## Computed density, density of states near the Fermi level and Poisson's ratio of crystals of three elements

This table gives the density, density of states near the Fermi level and Poisson's ratio of 18 crystals of three elements. The values are results of calculations with rev-vdW-DF2 in CP2K.

```
crystal   structure  density (g/cm³)  DOS within 0.2 eV of the Fermi level (states/eV per atom)  Poisson's ratio
Ta3InC        Pm-3m            13.69                                                      1.397             0.49
LiPd2Sb     Heusler             8.61                                                      0.437             0.39
Ga2Te2Se       R-3m             6.09                                                      0.420             0.37
LiIn2Ir     Heusler            10.22                                                      0.382             0.34
Sc2ZnPd     Heusler             5.99                                                      0.650             0.32
Mg2ZnAg     Heusler             5.05                                                      0.273             0.32
Li2InAg       F-43m             5.50                                                      0.326             0.32
TaCdSe2       P-6m2             7.90                                                      0.599             0.31
BaPd2P2      I4/mmm             7.08                                                      0.412             0.29
PtMoSe4        C2/m             7.78                                                      0.560             0.27
Li2AlAg       F-43m             3.95                                                      0.327             0.27
TaWS4         P-6m2             7.28                                                      0.393             0.25
Ti3InC        Pm-3m             5.92                                                      0.709             0.25
PtMoS4         C2/m             6.25                                                      0.532             0.25
PtReS4         C2/m             7.68                                                      0.510             0.24
NbMoS4           Cm             4.72                                                      0.506             0.24
TaWTe4        P-6m2             8.88                                                      0.512             0.23
CaHfAs2        R-3m             6.71                                                      0.140             0.22
```

The Poisson's ratio spans a range from 0.22 for CaHfAs2 to 0.49 for Ta3InC. The table gives no sign of a clear link between the Poisson's ratio and the density. We may divide the table into two groups. The 4 crystals that contain sulfur have a mean Poisson's ratio of 0.24. The others have one of 0.31.